This memo covers 17 films that contain titanium. For each one the table gives the surface energy and mean nearest-neighbour distance, calculated with PET-MAD-S 1.6 in UPET.

```
crystal	crystal structure	film	surface energy (J/m²)	mean nearest-neighbour distance (Å)
ZrTi(100)	Pmmn	9.2 Å	1.8	2.896
TiRu2(001)	I4_1/amd	17.6 Å	2.5	2.626
HfTiSi2Ge2(100)	C2	4.4 Å	1.3	2.551
TiNbAl2Ru4(10-10)	R-3m	5.0 Å	3.1	2.490
TiPdSi2(010)	P2_1/m	3.5 Å	1.3	2.464
TiSi2(100)	Fddd	5.9 Å	2.2	2.434
TiIrSi2(010)	P2_1/m	8.0 Å	1.4	2.413
HfTiS4(010)	Cmmm	12.6 Å	0.4	2.398
Ti2AlC(10-10)	P6_3/mmc	10.6 Å	2.8	2.245
TiTa2C3(001)	Immm	18.7 Å	3.9	2.171
Ti2TaWN2(110)	P4mm	8.6 Å	1.7	2.075
TiVCN(110)	P4/mmm	10.4 Å	1.4	2.031
TiB(010)	Pnma	7.6 Å	3.3	2.016
TiNbN2(11-20)	P3m1	9.6 Å	1.6	1.959
HfTiO4(010)	P2_1/m	7.7 Å	0.7	1.848
TiSi3C4(11-20)	P3m1	6.3 Å	2.4	1.831
TiO2(110)	I4_1/amd	4.0 Å	1.8	1.823
```

There is no consistent pattern linking mean nearest-neighbour distance to surface energy among these entries. TiNbAl2Ru4(10-10) and TiPdSi2(010) differ little in mean nearest-neighbour distance (2.490 Å versus 2.464 Å) and clearly in surface energy (3.1 J/m² versus 1.3 J/m²).